## Computed lattice parameter a and density of crystals with the cubic perovskite structure that contain oxygen

This table holds lattice parameter a and density of 7 crystals with the cubic perovskite structure that contain oxygen. None of it is measured. I calculated everything with r2SCAN+rVV10 in VASP 6.6.1.

| crystal | a (Å) | density (g/cm³) |
|---|---|---|
| CaGeO3 | 3.73 | 5.1 |
| TiSnO3 | 3.91 | 6.0 |
| SrGeO3 | 3.80 | 6.3 |
| LaTiO3 | 3.93 | 6.4 |
| BaGeO3 | 3.91 | 7.2 |
| BaPbO3 | 4.30 | 8.2 |
| BaWO3 | 4.04 | 9.3 |

The density ranges from 5.1 g/cm³ for CaGeO3 to 9.3 g/cm³ for BaWO3. The density and the lattice parameter a tend to rise together in this table. SrGeO3 and TiSnO3 go against this. SrGeO3 has the higher density (6.3 g/cm³ against 6.0 g/cm³), yet its lattice parameter a is smaller: 3.80 Å against 3.91 Å. Replacing one element by the next in its group raises the density each time: CaGeO3 5.1 g/cm³, SrGeO3 6.3 g/cm³, BaGeO3 7.2 g/cm³.